Calculated minimum direct gap, ionisation energy and electron affinity of sheets that contain selenium

I ran RPBE calculations in GPAW 26.7.0 for 6 sheets that contain selenium, and the table gives the resulting minimum direct gap, ionisation energy and electron affinity. These values refer to structures relaxed beforehand with PBE+D3(BJ).

```
crystal	form	minimum direct gap (eV)	ionisation energy (eV)	electron affinity (eV)
WSe2	4 layers	1.6	4.72	3.675
WSeS	4 layers	1.7	5.10	4.230
MoTeSe	4 layers	1.3	4.75	4.333
HfSeS	2 layers	1.6	5.63	4.925
Bi2Se3	2 layers	0.6	5.47	4.929
SnSe2	4 layers	0.9	5.78	5.141
```

There is a general tendency for the minimum direct gap to be smaller in crystals whose electron affinity is larger, with some departures. One departure from the trend: WSeS has a larger electron affinity than WSe2 (4.230 eV versus 3.675 eV), while its minimum direct gap is larger (1.7 eV versus 1.6 eV). At the upper end of the minimum direct gap values is WSeS with 1.7 eV. At the lower end is Bi2Se3 with 0.6 eV.